Basal-plane product of resistivity and mean free path, density of states near the Fermi level and elastic constant C13 across crystals of space group I4/mmm

This table lists the basal-plane product of resistivity and mean free path, density of states near the Fermi level and elastic constant C13 of 10 crystals of space group I4/mmm. We calculate all values with PBEsol in VASP 6.6.1.

| crystal | basal-plane product of resistivity and mean free path (×10⁻¹⁶ Ω m²) | DOS within 0.2 eV of the Fermi level (states/eV per atom) | C13 (GPa) |
|---|---|---|---|
| ZrCu2Si2 | 25.20 | 0.25 | 116 |
| TiGa3 | 13.86 | 0.36 | 53 |
| Hf2TaC3 | 13.13 | 0.22 | 111 |
| YOs2Si2 | 13.03 | 0.57 | 140 |
| TaNi2 | 12.14 | 0.44 | 158 |
| Hf2Pd | 12.08 | 0.59 | 125 |
| HfNi2Si2 | 11.78 | 0.51 | 157 |
| ZrV2C3 | 8.92 | 0.56 | 116 |
| Pt3Re | 6.59 | 0.66 | 254 |
| Ti2NbCN2 | 6.55 | 0.34 | 114 |

TiGa3 shows the lowest elastic constant C13 (53 GPa), while Pt3Re shows the highest (254 GPa). The data show a tendency for the elastic constant C13 to follow the density of states near the Fermi level, so crystals with a higher density of states near the Fermi level mostly show a higher elastic constant C13. Compare Hf2Pd with TaNi2: Hf2Pd has a higher density of states near the Fermi level (0.59 states/eV per atom against 0.44 states/eV per atom), and still its elastic constant C13 is lower (125 GPa against 158 GPa). TiGa3 also breaks the tendency: its density of states near the Fermi level of 0.36 states/eV per atom is higher than the 0.25 states/eV per atom of ZrCu2Si2, yet its elastic constant C13 of 53 GPa is lower than the 116 GPa of ZrCu2Si2.